### Table of formation energy and mean nearest-neighbour distance for crystals that contain chlorine

Calculations with PET-OMat-S+D3(BJ) in UPET give the formation energy and mean nearest-neighbour distance of the 8 crystals that contain chlorine shown in the table.

\begin{tabular}{lrr}
\hline
crystal & formation energy (eV/atom) & mean nearest-neighbour distance (Å) \\
\hline
MgCdBr2Cl2 (Cm) & -1.592 & 2.60 \\
SnPbCl6 (R3) & -1.325 & 2.52 \\
Ti2BrN2Cl (Pmm2) & -1.636 & 2.18 \\
CaMg2Cl6 (C2/m) & -2.315 & 2.53 \\
NbSbCl8 (Cmmm) & -1.198 & 2.40 \\
NbI2Cl2 (Immm) & -1.179 & 2.54 \\
HgSCl (P2\_1/m) & -0.404 & 2.37 \\
Ti2BrN2Cl (R3m) & -1.611 & 2.23 \\
\hline
\end{tabular}

The mean nearest-neighbour distance of these crystals shows no clear dependence on their formation energy. Among these crystals the formation energy is highest for HgSCl (-0.404 eV/atom) and lowest for CaMg2Cl6 (-2.315 eV/atom).